Density of states near the Fermi level, maximum shift of a host atom and outward shift of the neighbours of niobium vacancies in crystals that contain selenium

In this example, 6 niobium vacancies in crystals that contain selenium are compared. Their density of states near the Fermi level, maximum shift of a host atom and outward shift of the neighbours were calculated with PBE+D3(BJ), using GPAW.

| crystal | crystal structure | defect | DOS within 0.4 eV of the Fermi level (states/eV per atom) | max. shift of a host atom (Å) | mean outward shift of neighbours (Å) |
|---|---|---|---|---|---|
| NbMoSe3S | P3m1 | Nb vacancy, cell of 23 atoms | 0.25 | 0.06 | 0.0 |
| NbWSe4 | P-6m2 | Nb vacancy, cell of 23 atoms | 0.28 | 0.07 | 0.0 |
| NbMoSe2S2 | P-6m2 | Nb vacancy, cell of 23 atoms | 0.38 | 0.07 | 0.0 |
| NbVSe4 | P-6m2 | Nb vacancy, cell of 23 atoms | 0.53 | 0.07 | 0.0 |
| Nb2SeS3 | P3m1 | Nb vacancy (next to 3 S and 3 Se), cell of 23 atoms | 0.57 | 0.18 | 0.0 |
| TaNbSe3S | P3m1 | Nb vacancy, cell of 23 atoms | 0.58 | 0.10 | 0.0 |

Of all crystals in the table, the Nb vacancy in TaNbSe3S has the highest density of states near the Fermi level, 0.58 states/eV per atom, while the Nb vacancy in NbMoSe3S has the lowest density of states near the Fermi level, 0.25 states/eV per atom. When the crystals are compared in pairs, the one with the higher density of states near the Fermi level usually also has the larger maximum shift of a host atom.

The trend does not hold everywhere. Compared with the Nb vacancy in Nb2SeS3, the Nb vacancy in TaNbSe3S has a higher density of states near the Fermi level (0.58 states/eV per atom against 0.57 states/eV per atom), but its maximum shift of a host atom is smaller (0.10 Å against 0.18 Å). Clearly different values of maximum shift of a host atom are obtained for the Nb vacancy in Nb2SeS3 (0.18 Å) and the Nb vacancy in TaNbSe3S (0.10 Å), even though their density of states near the Fermi level is nearly the same (0.57 states/eV per atom and 0.58 states/eV per atom).